# Volume per atom and formation energy in a set of crystals of space group I-42m

Using PBE in VASP 6.6.1, the volume per atom and formation energy were calculated for 6 crystals of space group I-42m, and these values make up the table below. While the other values come from the calculations, the mean atomic mass is fixed by the formula of each crystal.

| crystal | mean atomic mass (u) | volume per atom (Å³) | formation energy (eV/atom) |
|---|---|---|---|
| Li3BiTe4 | 92.52 | 33.4 | -0.48 |
| Li3SbTe4 | 81.62 | 32.8 | -0.53 |
| Li3AsTe4 | 75.77 | 31.0 | -0.47 |
| HoCo4Pb6 | 149.44 | 21.3 | 0.14 |
| La2Mg17Co4 | 40.29 | 20.8 | -0.03 |
| BaIn2Ni4Si4 | 64.92 | 17.0 | -0.29 |

The two ends of the range of formation energy are HoCo4Pb6, with the highest formation energy of 0.14 eV/atom, and Li3SbTe4, with the lowest formation energy of -0.53 eV/atom. The volume per atom and the formation energy appear to be inversely linked, since a larger volume per atom generally comes with a lower formation energy in this set.

When HoCo4Pb6 and BaIn2Ni4Si4 are compared, the tendency is reversed: HoCo4Pb6 has the larger volume per atom, 21.3 Å³ against 17.0 Å³, yet its formation energy is higher, 0.14 eV/atom against -0.29 eV/atom. In the series Li3AsTe4 -0.47 eV/atom, Li3SbTe4 -0.53 eV/atom, Li3BiTe4 -0.48 eV/atom, only one element changes as it moves down a group of the periodic table, but the formation energy neither rises nor falls all the way. Taking only the 3 crystals that contain tellurium, the mean formation energy is -0.49 eV/atom, while for the remaining crystals it is -0.06 eV/atom.